What follows is a table of 14 crystals of four elements together with their effective hole mass, formation energy and band gap. The values are not measured but calculated, using r2SCAN as implemented in VASP 6.6.1. The mean atomic mass is listed alongside the calculated values, although it follows simply from the composition given by the formula.

```
crystal      structure  mean atomic mass (u)  hole mass (mₑ)  formation energy (eV/atom)  band gap (eV)
B5SbAs2P2          R3m                 38.76           0.298                       -0.08           0.58
KTeCN             Pbcm                 48.18           1.796                       -0.30           3.17
Al5GaSb4As2         Pm                 70.13           0.203                       -0.35           1.25
Sn2PbTe2Se        P3m1                129.80           0.077                       -0.39           0.36
Al2GaAsP2           Cm                 43.43           0.287                       -0.63           1.77
Rb2Au2I5Cl          Cm                123.48           0.331                       -0.98           0.72
Li2MnSnS4           Pc                 39.47           0.924                       -1.11           1.85
ScAl2Ga3N6       P-4m2                 32.68           0.784                       -1.16           2.82
Mg3Zn3Se4S2      P-4m2                 54.09           0.525                       -1.19           2.56
ScAl2GaS6           R3                 36.10           0.973                       -1.27           1.86
SrCaPt2O6        P-6m2                 61.39           1.723                       -1.58           1.91
WPb2TeO8           I-4                 71.15           1.539                       -1.63           2.94
Ba3In2Se3O3       Imm2                 84.23           0.648                       -1.84           0.78
La2ZrPbO6          R32                 67.22           2.236                       -2.93           2.09
```

Of the crystals listed, La2ZrPbO6 has the largest effective hole mass, 2.236 mₑ, and Sn2PbTe2Se the smallest, at 0.077 mₑ. The band gap broadly follows the effective hole mass, so that crystals whose effective hole mass is larger tend to have a band gap that is larger too.

The tendency does not hold everywhere. Compared with Mg3Zn3Se4S2, Li2MnSnS4 has the larger effective hole mass (0.924 mₑ against 0.525 mₑ) but a band gap that is smaller, 1.85 eV against 2.56 eV. A mean effective hole mass of 1.536 mₑ is found for the 4 crystals that contain oxygen, and of 0.620 mₑ for the rest.

A calculation of this kind cannot decide whether a crystal can be made, and some of the crystals here exist only on paper.